Fermi velocity and lattice parameter c of crystals of space group Cmcm

Listed below are 13 crystals of space group Cmcm with their Fermi velocity and lattice parameter c, as computed with PBE in Quantum ESPRESSO 7.5.

```
crystal,mean Fermi velocity (×10⁵ m/s),c (Å)
CaSi,3.71,3.90
Ag,12.90,2.88
VB,3.86,2.97
HfPt,4.19,4.31
MoB,5.70,3.09
BaGe,3.61,4.34
ZrPt,4.24,4.32
NbB,5.79,3.17
CrB,3.31,2.91
BaSi,2.87,4.15
ZrSi,4.79,3.77
CaGe,4.31,4.04
CaGa,5.49,4.46
```

In this table the Fermi velocity and the lattice parameter c show no clear relation.